Calculations with r2SCAN in VASP give the maximum atomic spin moments shown here. The set holds 17 crystals that contain caesium. All structures come from an earlier relaxation with PBE+U. Unlike the other values, the mean atomic mass is not computed. It is read off the formula.

```
crystal                mean atomic mass (u)  max. spin moment of an atom (μB)
Cs2CdNiF6 (P4/mmm)                    55.09                              1.75
Cs2RbFe3F9 (R-3m)                     45.99                              3.68
Cs3MnCuO4 (Cmcm)                      64.58                              3.62
Cs5Mn3O6 (I-42d)                      66.10                              4.28
Cs2Cr2Al2O7 (Imm2)                    41.21                              1.92
CsKMnF5 (C2/m)                        40.24                              3.76
CsInFeF6 (Imma)                       46.40                              3.69
Cs2NiF5 (C2/m)                        52.44                              2.16
CsRb3Cr2F12 (P-4m2)                   40.07                              1.95
Cs2CoP2O7 (P-42_1m)                   41.56                              2.70
CsNiSnO4 (P2_1)                       53.47                              1.95
CsBaCrO3 (Cmce)                       61.71                              2.84
Cs2RbCr2F9 (P6_3/mmc)                 44.73                              2.84
Cs3MgCo2F9 (P6_3/mmc)                 47.46                              2.74
CsNb2CrO7 (Pmc2_1)                    43.88                              2.94
CsK2Mn3F9 (P6_3/mmc)                  36.46                              4.59
Cs4CaMn3F12 (R-3m)                    48.23                              4.61
```

Maximum atomic spin moment spans from 1.75 μB for Cs2CdNiF6 to 4.61 μB for Cs4CaMn3F12. So Cs4CaMn3F12 has the largest maximum atomic spin moment and Cs2CdNiF6 the smallest maximum atomic spin moment. Maximum atomic spin moment and mean atomic mass do not follow each other in any clear way in this set. A mean maximum atomic spin moment of 4.17 μB holds for the 5 crystals that contain manganese. The remaining crystals average 2.60 μB. Compare Cs3MnCuO4 with CsInFeF6. Their maximum atomic spin moment values, 3.62 μB and 3.69 μB, nearly match. Their mean atomic mass values, 64.58 u and 46.40 u, clearly do not.